Listed here are 18 films with (100) faces that contain arsenic with their ionisation energy, surface energy and band gap. The values come from calculations with PBE, run in Quantum ESPRESSO 7.5.

```
crystal           crystal structure   film  ionisation energy (eV)  surface energy (J/m²)  band gap (eV)
Al3Ga2As2P3(100)               Imm2  4.0 Å                   5.692                    0.6           2.04
Ga2AsP(100)                  Pmn2_1  4.0 Å                   5.635                    0.5           1.92
Al3Ga2As3P2(100)               Imm2  4.0 Å                   5.604                    0.6           1.94
Al2GaAsN2(100)                 P2_1  5.2 Å                   5.586                    0.7           1.53
Ga5AsP4(100)                   Imm2  3.9 Å                   5.516                    0.5           1.86
Al3Ga2As5(100)                I-4m2  4.1 Å                   5.478                    0.5           1.76
Al4GaAs2P3(100)                Imm2  5.9 Å                   5.460                    0.8           0.42
Ga6AsP5(100)                     C2  5.9 Å                   5.281                    0.8           0.41
Al2GaAs2N(100)                 Imm2  7.6 Å                   5.208                    0.6           1.34
GaIn4As5(100)                  Imm2  4.3 Å                   5.120                    0.4           1.49
In5As4P(100)                  I-4m2  4.3 Å                   5.117                    0.4           1.44
In5AsP4(100)                  I-4m2  6.4 Å                   5.102                    0.6           0.64
ZnAs(100)                      Pbca  8.6 Å                   5.012                    0.4           0.79
In5Sb2As3(100)                 Imm2  4.5 Å                   4.972                    0.3           1.27
AlGa4SbAs4(100)                Imm2  8.3 Å                   4.758                    0.5           0.77
In5Sb4As(100)                 I-4m2  7.0 Å                   4.611                    0.4           0.32
Ga5Sb4As(100)                 I-4m2  8.7 Å                   4.546                    0.4           0.41
CdPb2As2(100)                Cmc2_1  6.7 Å                   4.069                    0.4           0.21
```

Of the crystals listed, Al3Ga2As2P3(100) has the largest band gap, 2.04 eV, and CdPb2As2(100) the smallest, 0.21 eV. In most cases, a crystal whose ionisation energy is higher also has a larger band gap.

Compared with In5Sb2As3(100), Ga6AsP5(100) has a higher ionisation energy, 5.281 eV against 4.972 eV. Even so, its band gap of 0.41 eV is smaller than that of In5Sb2As3(100), 1.27 eV. Another exception is formed by Al4GaAs2P3(100) and In5As4P(100), since Al4GaAs2P3(100) combines the higher ionisation energy (5.460 eV, versus 5.117 eV for In5As4P(100)) with a band gap that is smaller (0.42 eV, versus 1.44 eV). Similar ionisation energy does not imply similar band gap: GaIn4As5(100) (5.120 eV, 1.49 eV) and In5AsP4(100) (5.102 eV, 0.64 eV) show this. Among the 4 crystals that contain antimony, the band gap averages 0.69 eV. The remaining crystals average 1.27 eV.